Density of states near the Fermi level and mean nearest-neighbour distance for a set of crystals that contain germanium

For 8 crystals that contain germanium, density of states near the Fermi level and mean nearest-neighbour distance were calculated with N12 using VASP. The results are given below.

```
crystal,DOS within 0.2 eV of the Fermi level (states/eV per atom),mean nearest-neighbour distance (Å)
BaGeO3 (cubic perovskite),0.19,2.1106
NiPtGe2 (Pmc2_1),0.29,2.3942
SrNiGe3 (I4mm),0.33,2.5137
SrIrGe3 (I4mm),0.34,2.5879
SrRhGe3 (I4mm),0.35,2.5881
SrPdGe3 (I4mm),0.36,2.6469
Co3NiSi3Ge (R3),0.39,2.3141
Co3PdSi3Ge (R3),0.43,2.3358
```

Of all entries, Co3PdSi3Ge shows the highest density of states near the Fermi level (0.43 states/eV per atom) and BaGeO3 the lowest (0.19 states/eV per atom). Density of states near the Fermi level and mean nearest-neighbour distance show no consistent connection in these data.